## Crystals with the Heusler structure, calculated lattice parameter a and elastic constant C11

We calculated lattice parameter a and elastic constant C11 for 6 crystals with the Heusler structure with MACE-MPA-0. MACE 0.3.16 was used for all runs. The results are listed below.

```
crystal   a (Å)  C11 (GPa)
CsNa2Bi  8.2754       36.0
NaGa2Cd  7.0239       38.1
Ca2LiIn  7.7635       39.8
LiTaRu2  6.1274      300.1
MnRu2Sn  6.2503      304.7
ZrNbMo2  6.5913      340.5
```

- ZrNbMo2 and CsNa2Bi mark the two ends of the elastic constant C11 range. The value is 340.5 GPa for ZrNbMo2 and 36.0 GPa for CsNa2Bi.
- In most cases, the crystal with the larger lattice parameter a has the lower elastic constant C11.
- Compare ZrNbMo2 with LiTaRu2. The lattice parameter a is 6.5913 Å for ZrNbMo2 and 6.1274 Å for LiTaRu2. The elastic constant C11 is 340.5 GPa for ZrNbMo2 and 300.1 GPa for LiTaRu2, so ZrNbMo2 has the higher elastic constant C11 despite its larger lattice parameter a.